The elastic constant C44, minimum optical phonon frequency, elastic constant C11 and longitudinal speed of sound shown below for 8 crystals of space group P-3m1 that contain lead were calculated with SevenNet-l3i5, with every run done in SevenNet.

| crystal | C44 (GPa) | min. optical phonon at Γ (cm⁻¹) | C11 (GPa) | longitudinal speed of sound (km/s) |
|---|---|---|---|---|
| Ti2SnPb3O9 | 71.23 | -87.01 | 239 | 5.16 |
| ZrTi2Pb3O9 | 64.30 | -132.50 | 220 | 5.10 |
| Cr3NiPb4 | 38.50 | 51.03 | 63 | 2.90 |
| SnPb2TeSe2 | 34.59 | 27.15 | 71 | 3.14 |
| Ba3Nb2PbO9 | 28.46 | -96.44 | 167 | 4.83 |
| CdPb2Te3 | 17.41 | 37.33 | 59 | 2.82 |
| Al2PbC2 | 16.80 | -205.05 | 231 | 5.00 |
| LaAl2Pb2 | 14.73 | 44.63 | 71 | 3.11 |

At the two ends of the minimum optical phonon frequency range stand Cr3NiPb4, at the top with 51.03 cm⁻¹, and Al2PbC2, at the bottom with -205.05 cm⁻¹. On the whole, the higher the minimum optical phonon frequency, the lower the elastic constant C11.

The rule does not hold for every pair. Although Ti2SnPb3O9 has the higher minimum optical phonon frequency (-87.01 cm⁻¹, compared with -132.50 cm⁻¹ for ZrTi2Pb3O9), its elastic constant C11 of 239 GPa is higher than the 220 GPa of ZrTi2Pb3O9. For the other crystals the mean minimum optical phonon frequency is -8.98 cm⁻¹, whereas the 3 crystals that contain oxygen average -105.32 cm⁻¹. The phonon frequencies below include negative numbers. These are the usual way of writing imaginary frequencies, and their presence means that this form of the structure is not stable.